In this example, 16 films that contain aluminium are compared. Their electron affinity, ionisation energy and minimum direct gap were calculated with SCAN, using GPAW. A different method, PBE, had been used to relax the crystal structures before these calculations were made.

```
crystal           crystal structure    film  electron affinity (eV)  ionisation energy (eV)  minimum direct gap (eV)
AlInS3(10-10)                   R-3   7.3 Å                     4.9                    6.68                     1.82
AlGa2AsP2(11-20)               P3m1   4.0 Å                     3.7                    5.86                     2.30
AlN(10-10)                 wurtzite  10.8 Å                     2.8                    5.86                     3.18
GaAlP2(100)                   P-4m2  17.5 Å                     4.4                    5.78                     1.85
Al3As2P(11-20)                 P3m1   8.0 Å                     4.2                    5.75                     1.70
AlGa4P5(100)                   Imm2   7.8 Å                     4.1                    5.75                     1.62
AlGa2As2P(11-20)               P3m1   4.0 Å                     3.7                    5.73                     2.18
Al2Ga3AsP4(100)                Imm2   7.9 Å                     4.1                    5.72                     1.62
Al6As5P(10-10)                 P31m  12.0 Å                     3.8                    5.71                     1.98
Al3GaAs3P(010)                   Cm   6.0 Å                     5.0                    5.61                     0.59
AlAs(110)               zinc blende  10.1 Å                     4.5                    5.60                     1.56
Ga3AlAs4(010)                    Cm   6.1 Å                     4.5                    5.59                     1.12
Al2GaAs2P(010)                 Imm2  18.0 Å                     4.2                    5.52                     1.91
Al2Ga3As5(100)                 Imm2   8.1 Å                     4.0                    5.38                     1.38
AlGa2As3(11-20)                P3m1   6.1 Å                     4.8                    5.36                     0.84
ScAlN2(110)                  P4/mmm   4.3 Å                     2.3                    3.70                     1.39
```

For AlN(10-10), the minimum direct gap is largest in the table, at 3.18 eV. For Al3GaAs3P(010), it is smallest, at 0.59 eV. A higher ionisation energy mostly goes with a larger minimum direct gap in this table, but not in every case.

An exception to this tendency is formed by AlGa4P5(100) and Al2GaAs2P(010). The ionisation energy of AlGa4P5(100) is higher (5.75 eV against 5.52 eV), yet its minimum direct gap (1.62 eV) is smaller than that of Al2GaAs2P(010) (1.91 eV). AlN(10-10) and GaAlP2(100) have nearly the same ionisation energy, 5.86 eV and 5.78 eV, but clearly different values of minimum direct gap: 3.18 eV for AlN(10-10) and 1.85 eV for GaAlP2(100).